Electron affinity, ionisation energy and minimum direct gap for a set of films that contain arsenic

The table lists the electron affinity, ionisation energy and minimum direct gap of 14 films that contain arsenic, calculated with RPBE in GPAW. All structures were first relaxed with PBE, a method other than the one used here.

```
crystal           crystal structure                    film  electron affinity (eV)  ionisation energy (eV)  minimum direct gap (eV)
RbAsF6(11-20)                   R-3                  11.7 Å                    4.14                     9.2                    5.080
Al2Ga2AsP3(010)                  Cm                   3.9 Å                    3.63                     5.7                    2.204
Al3AsP2(100)                 Pmn2_1                   7.9 Å                    4.20                     5.6                    1.620
AlIn2AsP2(11-20)               P3m1                   4.2 Å                    3.28                     5.3                    2.128
Cd2AsCl(11-20)                 P3m1                   4.5 Å                    3.41                     5.3                    2.169
Ge15As2N18(0001)                  –  8 Å, As at the surface                    4.32                     5.2                    0.971
AlAs(110)               zinc blende                  10.1 Å                    4.26                     5.1                    1.333
Al5GaAs4P2(010)                  Cm                   6.0 Å                    4.76                     5.1                    0.366
Ga3AsP2(010)                   Imm2                   5.9 Å                    4.73                     5.1                    1.022
GaInAs2(11-20)                 P3m1                   8.4 Å                    3.86                     5.1                    1.188
Ga2AsP(110)                  Pmc2_1                   6.9 Å                    3.53                     5.0                    1.554
Ga2AsN(11-20)                  P3m1                   5.4 Å                    4.40                     5.0                    1.005
InAs(10-10)                wurtzite                   3.8 Å                    3.37                     4.9                    1.625
GaInAsN(11-20)                 P3m1                   7.4 Å                    4.28                     4.6                    0.542
```

On the whole, the electron affinity and the minimum direct gap move in opposite directions, with a larger electron affinity mostly matching a smaller minimum direct gap. A departure from this pattern appears for RbAsF6(11-20) and InAs(10-10). The electron affinity is larger for RbAsF6(11-20) (4.14 eV) than for InAs(10-10) (3.37 eV), yet the minimum direct gap is larger for RbAsF6(11-20) (5.080 eV) than for InAs(10-10) (1.625 eV). The mean minimum direct gap is 1.126 eV among the 7 crystals that contain gallium and 2.132 eV among the others.